The table lists the electron affinity and minimum direct gap of 13 films with (100) faces. All values were calculated with vdW-DF-cx in SIESTA. The crystal structures had been relaxed with PBE before these calculations.

| crystal | crystal structure | film | electron affinity (eV) | minimum direct gap (eV) |
|---|---|---|---|---|
| Al4InSb5(100) | Imm2 | 6.7 Å | 4.614 | 0.42 |
| In4SeS5(100) | C2 | 19.5 Å | 5.479 | 0.44 |
| Pb5Te4Se(100) | C2/m | 19.8 Å | 3.973 | 0.85 |
| AlGa2SbAs2(100) | I-4m2 | 8.4 Å | 3.862 | 0.87 |
| GeSnO4(100) | Cmmm | 6.5 Å | 7.053 | 1.00 |
| In3SbAsP(100) | Imm2 | 4.4 Å | 3.683 | 1.02 |
| KMgSb(100) | P4/nmm | 14.5 Å | 2.246 | 1.11 |
| Mg4ZnS5(100) | C2/m | 10.6 Å | 3.534 | 1.28 |
| SiGe(100) | Pmma | 5.9 Å, H-capped | 3.132 | 1.65 |
| In3AsP2(100) | I-4m2 | 4.3 Å | 3.450 | 1.71 |
| ZrTiO4(100) | P-42_1m | 9.5 Å | 4.389 | 2.87 |
| HfO2(100) | P4_2/nmc | 3.6 Å | 2.261 | 3.98 |
| BaClF(100) | P4/nmm | 8.9 Å | 0.446 | 5.77 |

The electron affinity of GeSnO4(100) is 7.053 eV, the largest in the table. The electron affinity of BaClF(100) is 0.446 eV, the smallest. The table shows an inverse link. A larger minimum direct gap mostly comes with a smaller electron affinity. Compare ZrTiO4(100) with KMgSb(100). The minimum direct gap is larger for ZrTiO4(100) (2.87 eV) than for KMgSb(100) (1.11 eV). Still, the electron affinity of ZrTiO4(100) is larger, at 4.389 eV against 2.246 eV.